Computed formation energy and lattice parameter a for crystals of space group Im-3

For 6 crystals of space group Im-3, the table gives the formation energy and lattice parameter a, all calculated in CP2K at the PBEsol level.

| crystal | formation energy (eV/atom) | a (Å) |
|---|---|---|
| CaOs4Sb12 | 0.00 | 9.4392 |
| CaCu4Sb12 | -0.01 | 9.5264 |
| CaRu4Sb12 | -0.20 | 9.4111 |
| SrCu7O12 | -0.77 | 7.3037 |
| CaFe4Sb12 | -0.09 | 9.2047 |
| SrMn7O12 | -1.97 | 7.3966 |

The largest lattice parameter a in the table belongs to CaCu4Sb12, at 9.5264 Å, and the smallest lattice parameter a belongs to SrCu7O12, at 7.3037 Å. On the whole, a higher formation energy goes along with a larger lattice parameter a in this table. CaOs4Sb12 doesn't follow this tendency: its formation energy is higher than that of CaCu4Sb12 (0.00 eV/atom against -0.01 eV/atom), yet its lattice parameter a is smaller (9.4392 Å against 9.5264 Å).